**Distance to the site's neighbours and change in volume per atom for point defects in crystals that contain silicon**

The table below lists the distance to the site's neighbours and change in volume per atom of 16 point defects in crystals that contain silicon, calculated with PBEsol in GPAW.

```
crystal     crystal structure                                                               defect  mean distance to neighbours (Å)  change in volume (%)
TiPd2MoSi4             P4/mmm                                           Cd-doped, cell of 32 atoms                            2.883                 1.554
TaNbSi2                  Pmm2                                                               25% As                            2.883                 2.974
SiGe6Sn5                 P3m1                                                             6.67% Sb                            2.727                 0.684
HfTi3Si4                   Pm                                                               25% Al                            2.652                 3.267
SiSn                     P3m1                                                             6.25% Al                            2.553                 0.696
CoIrSi4                  R-3m                                           Au-doped, cell of 24 atoms                            2.540                 1.621
Si2Ge                    P3m1                                                               25% Ga                            2.477                 0.234
Si3Ge                    Cmcm  Al-doped, +2.4% biaxial strain in the (010) plane, cell of 32 atoms                            2.446                 0.139
SiGe3                    P3m1                                                                25% P                            2.395                 0.358
Cs2SiSe4                 C2/m                                           Al-doped, cell of 28 atoms                            2.393                -0.850
SiGe3Sn4                 P3m1    B-doped, +3% biaxial strain in the (0001) plane, cell of 32 atoms                            2.384                -0.816
SiGe                    P-6m2                                                              4.17% P                            2.368                -0.600
Si3Ge2                   C2/m                                                             8.33% Co                            2.246                -1.876
Si7C                    P-43m                                            P-doped, cell of 32 atoms                            2.005                -0.486
Si4Ge3C                   R3m    Co-doped, +3% biaxial strain in the (111) plane, cell of 32 atoms                            1.926                -0.228
TiSi2O6                  C222                                           Sn-doped, cell of 36 atoms                            1.922                 0.644
```

Crystals with a larger distance to the site's neighbours mostly have a larger change in volume per atom as well. For Al-doped Cs2SiSe4 and Sn-doped TiSi2O6, the tendency is reversed. Although Al-doped Cs2SiSe4 has the larger distance to the site's neighbours (2.393 Å against 1.922 Å), its change in volume per atom of -0.850 % is smaller than that of Sn-doped TiSi2O6, 0.644 %. Likewise, the pair of SiGe6Sn5 with 6.67% Sb and Au-doped CoIrSi4 does not follow the pattern, since SiGe6Sn5 with 6.67% Sb has the larger distance to the site's neighbours (2.727 Å against 2.540 Å) while its change in volume per atom (0.684 %) is smaller than that of Au-doped CoIrSi4 (1.621 %).